We calculate the Fermi velocities of 8 crystals that contain silver with WC, running FLEUR, and collect the results in this table. The calculations start from structures already relaxed with PBEsol. The formula alone fixes the mean atomic mass, so this column is not a calculated result.

```
crystal    structure  mean atomic mass (u)  mean Fermi velocity (×10⁵ m/s)
AgF        rock salt                    63                             2.1
MgAg3     Cu3Au type                    87                            12.6
PrScZnAg        P4mm                    90                             0.8
NiAg2         I4/mmm                    91                             4.6
CdAg2         I4/mmm                   109                            13.6
CuAgPdBi        P3m1                   122                             7.6
PrLuZnAg        P4mm                   122                             0.8
AgPt3     Cu3Au type                   173                             4.3
```

The Fermi velocity and the mean atomic mass show no clear relation in this table.